### Computed minimum direct gaps for crystals of three elements

The table collects the calculated minimum direct gaps of 9 crystals of three elements, obtained with LDA as implemented in CP2K 2026.2. The geometries used here had been obtained beforehand by relaxation with PBEsol. No calculation is required for the mean atomic mass, which is determined by the formula.

| crystal | minimum direct gap (eV) | mean atomic mass (u) |
|---|---|---|
| GaFeO3 (R-3) | 0.89 | 35 |
| ScAlO3 (R32) | 4.39 | 24 |
| LaGaO3 (R-3c) | 3.67 | 51 |
| GaAlN2 (P4/nmm) | 2.02 | 31 |
| SiPbC2 (P3m1) | 1.17 | 65 |
| Al2GaN3 (P6_3mc) | 3.24 | 28 |
| LaAs3O8 (Cm) | 2.32 | 41 |
| ScBO3 (R-3c) | 4.15 | 21 |
| InTlS2 (R-3m) | 0.89 | 96 |

In most cases, the mean atomic mass is lower where the minimum direct gap is larger. One deviation is seen for LaGaO3 compared with GaAlN2: the minimum direct gap is larger for LaGaO3 (3.67 eV) than for GaAlN2 (2.02 eV), whereas the mean atomic mass of LaGaO3 (51 u) is higher than that of GaAlN2 (31 u).